**Table of maximum atomic spin moment and maximum gap near the Fermi level for point defects in crystals that contain lithium**

This table lists the maximum atomic spin moment and maximum gap near the Fermi level of 9 point defects in crystals that contain lithium, which I calculated with HSE06 in VASP. I took the crystal structures as relaxed with r2SCAN and did not relax them again.

| crystal | crystal structure | defect | max. spin moment of an atom (μB) | max. gap near the Fermi level (eV) |
|---|---|---|---|---|
| Li6PBrO5 | F-43m | Br vacancy, cell of 51 atoms | 0.009 | 4.4 |
| LiTaO3 | R3c | 7.14% Te | 0.254 | 2.8 |
| Li3SbS3 | R-3 | Si-doped, cell of 28 atoms | 0.263 | 1.8 |
| Li6VCl8 | Fm-3m | Cl vacancy (6-fold site), cell of 29 atoms | 2.656 | 2.3 |
| LiCrO2 | R-3m | F-doped, cell of 28 atoms | 3.146 | 2.6 |
| LiRuBi2O6 | P2_1/c | O vacancy (4-fold site), cell of 39 atoms | 2.029 | 0.7 |
| LiNbO3 | R3c | Rh-doped, cell of 40 atoms | 1.101 | 1.5 |
| Li3BiO4 | P2/c | 6.25% F | 0.254 | 1.7 |
| LiLa2FeO6 | R-3 | Sc-doped, cell of 40 atoms | 2.805 | 2.4 |

The maximum gap near the Fermi level and the maximum atomic spin moment appear unrelated in this set of crystals.